# Volume per atom, elastic constant C13 and elastic constant C33 for a set of crystals of three elements

The table lists the volume per atom, elastic constant C13 and elastic constant C33 of 19 crystals of three elements. All values were calculated with PET-OMat-S in UPET.

<table>
<tr><th>crystal</th><th>structure</th><th>volume per atom (Å³)</th><th>C13 (GPa)</th><th>C33 (GPa)</th></tr>
<tr><td>Ta2VC3</td><td>P-6</td><td>11.33</td><td>151.2</td><td>563.66</td></tr>
<tr><td>Ti2AlN3</td><td>P-3m1</td><td>9.27</td><td>130.1</td><td>530.34</td></tr>
<tr><td>ScTaC2</td><td>P6_3/mmc</td><td>11.83</td><td>153.0</td><td>329.45</td></tr>
<tr><td>Co2Ni9Pt</td><td>P4/mmm</td><td>11.25</td><td>161.1</td><td>272.34</td></tr>
<tr><td>Mn4FeCo3</td><td>P4/mmm</td><td>11.40</td><td>122.3</td><td>258.85</td></tr>
<tr><td>V3NiSi4</td><td>R3</td><td>12.91</td><td>115.5</td><td>257.39</td></tr>
<tr><td>BaZrNi10</td><td>P6/mmm</td><td>13.82</td><td>92.5</td><td>253.17</td></tr>
<tr><td>YIn7N8</td><td>P4/mmm</td><td>13.33</td><td>114.1</td><td>251.19</td></tr>
<tr><td>GaNiO3</td><td>R-3</td><td>9.92</td><td>99.8</td><td>245.56</td></tr>
<tr><td>FeNiPt</td><td>I4mm</td><td>12.96</td><td>173.4</td><td>236.02</td></tr>
<tr><td>Fe6CoNi</td><td>P4/mmm</td><td>11.53</td><td>133.8</td><td>215.36</td></tr>
<tr><td>Tl2MoO6</td><td>P-31m</td><td>13.25</td><td>101.9</td><td>196.03</td></tr>
<tr><td>FeNiSi4</td><td>P4/mmm</td><td>13.02</td><td>126.3</td><td>176.61</td></tr>
<tr><td>Zr2AgPt</td><td>P4/mmm</td><td>19.58</td><td>117.3</td><td>141.48</td></tr>
<tr><td>Co2BiP</td><td>P-6m2</td><td>15.59</td><td>88.6</td><td>107.41</td></tr>
<tr><td>In4Sb3P</td><td>P3m1</td><td>33.97</td><td>20.2</td><td>82.60</td></tr>
<tr><td>MgHfAs2</td><td>I-42d</td><td>27.98</td><td>47.1</td><td>68.26</td></tr>
<tr><td>ZrGe5Pb4</td><td>I-4</td><td>32.82</td><td>36.0</td><td>44.67</td></tr>
<tr><td>Tl3BrCl2</td><td>P-6m2</td><td>35.92</td><td>14.0</td><td>32.17</td></tr>
</table>

- As a rule of thumb, a higher elastic constant C13 comes with a smaller volume per atom in this table. Some crystals do not follow it.
- FeNiPt is an exception. Its elastic constant C13 is higher than that of GaNiO3 (173.4 GPa against 99.8 GPa). Yet its volume per atom is larger: 12.96 Å³ against 9.92 Å³.
- The elastic constant C13 is highest for FeNiPt and lowest for Tl3BrCl2. The values are 173.4 GPa and 14.0 GPa.